Crystals that contain tungsten: formation energy and volume per atom

The table below lists the formation energy and volume per atom of 11 crystals that contain tungsten, all calculated with rev-vdW-DF2 in VASP.

```
crystal      structure  formation energy (eV/atom)  volume per atom (Å³)
W2Sn2Te3S5        P3m1                       −0.32                 22.73
TaWMo2Se8        P-6m2                       −0.67                 20.91
TiWTe2Se2         P3m1                       −0.54                 23.64
W2Sn2Se7S         P3m1                       −0.25                 22.48
PtWTe4              Cm                       −0.08                 26.19
WMoP2Br2         P-6m2                       −0.05                 18.64
WMoTe4          Pmn2_1                       −0.16                 25.88
W3MoTeSe3S4         Pm                       −0.70                 19.82
NbW3S8            Imm2                       −1.03                 18.20
Re2W2Te7Se        P3m1                        0.04                 24.80
TaReW2S8          P2/m                       −0.72                 17.97
```

The formation energy ranges from −1.03 eV/atom for NbW3S8 up to 0.04 eV/atom for Re2W2Te7Se. As a rule of thumb, the formation energy tends to be higher where the volume per atom is larger. There are exceptions. Not every crystal fits, though. TiWTe2Se2 has a larger volume per atom than WMoP2Br2 (23.64 Å³ against 18.64 Å³), yet a lower formation energy (−0.54 eV/atom against −0.05 eV/atom). On average, the formation energy is −0.60 eV/atom for the 5 crystals that contain sulfur and −0.24 eV/atom for the rest.